### Computed layer spacing, mean nearest-neighbour distance and energy above the bulk of sheets that contain scandium

This table gives the layer spacing, mean nearest-neighbour distance and energy above the bulk of 10 sheets that contain scandium. Every value was computed with PBE+D3(BJ) using VASP.

| crystal | form | layer spacing (Å) | mean nearest-neighbour distance (Å) | energy above the bulk (J/m²) |
|---|---|---|---|---|
| ScNbTe2Se2 | 2 layers | 6.59 | 2.68 | 0.489 |
| ScCl3 | 2 layers | 5.93 | 2.49 | 0.189 |
| Sc2Te3 | 3 layers | 9.95 | 2.86 | 0.456 |
| ScAsTeSe2 | 3 layers | 9.37 | 2.72 | 0.940 |
| ScNbSe4 | 2 layers | 5.98 | 2.60 | 0.557 |
| ScNbPTe2 | 2 layers | 9.71 | 2.66 | 0.625 |
| LaScTe3 | 2 layers | 10.60 | 2.88 | 0.396 |
| ScBiTeSe2 | 2 layers | 9.71 | 2.83 | 0.533 |
| ScGaS3 | 2 layers | 9.04 | 2.34 | 0.569 |
| ScNbBr2N2 | 2 layers | 8.57 | 2.26 | 0.315 |

Values of layer spacing range from 5.93 Å for ScCl3 up to 10.60 Å for LaScTe3. Across the table, mean nearest-neighbour distance mostly increases along with layer spacing, so a larger layer spacing tends to mean a larger mean nearest-neighbour distance. ScGaS3 and ScNbTe2Se2 run against this tendency: ScGaS3 has the larger layer spacing of the two (9.04 Å against 6.59 Å), yet its mean nearest-neighbour distance is smaller (2.34 Å against 2.68 Å). The comparison of ScNbBr2N2 with ScCl3 runs against the tendency too: layer spacing is 8.57 Å for ScNbBr2N2 and 5.93 Å for ScCl3, so ScNbBr2N2 has the larger layer spacing, but mean nearest-neighbour distance is 2.26 Å for ScNbBr2N2 and 2.49 Å for ScCl3, which makes it smaller for ScNbBr2N2. Of the entries, 6 contain tellurium. Their mean layer spacing is 9.32 Å, against 7.38 Å for the remainder.